Calculations with OFR2 in VASP have given us the maximum atomic spin moment and density of states near the Fermi level of 6 point defects in crystals that contain iron, which are set out in the table below. The geometries entering these calculations come from an earlier relaxation with r2SCAN.

| crystal | crystal structure | defect | max. spin moment of an atom (μB) | DOS within 0.4 eV of the Fermi level (states/eV per atom) |
|---|---|---|---|---|
| FeGe2 | I4/mcm | Sb-doped, cell of 24 atoms | 1.61 | 0.47 |
| Fe5SiB2 | I4/mcm | Al-doped, cell of 32 atoms | 2.33 | 0.73 |
| Fe6Si | R-3m | Ru-doped, cell of 28 atoms | 2.45 | 0.76 |
| FeNi3 | Cu3Au type | Pd-doped, cell of 32 atoms | 2.98 | 0.83 |
| FeCo2Si | Heusler | Ir-doped, cell of 32 atoms | 2.92 | 0.88 |
| Fe | bcc | Ta-doped, cell of 32 atoms | 2.48 | 0.98 |

- Of all the entries, Ta-doped Fe shows the highest density of states near the Fermi level, namely 0.98 states/eV per atom, and Sb-doped FeGe2 the lowest, namely 0.47 states/eV per atom.
- In most cases, the crystals whose density of states near the Fermi level is higher are also those whose maximum atomic spin moment is larger.
- The comparison between Ta-doped Fe and Pd-doped FeNi3 runs the other way. Although the density of states near the Fermi level of Ta-doped Fe is higher, at 0.98 states/eV per atom against 0.83 states/eV per atom, its maximum atomic spin moment is smaller, at 2.48 μB against 2.98 μB.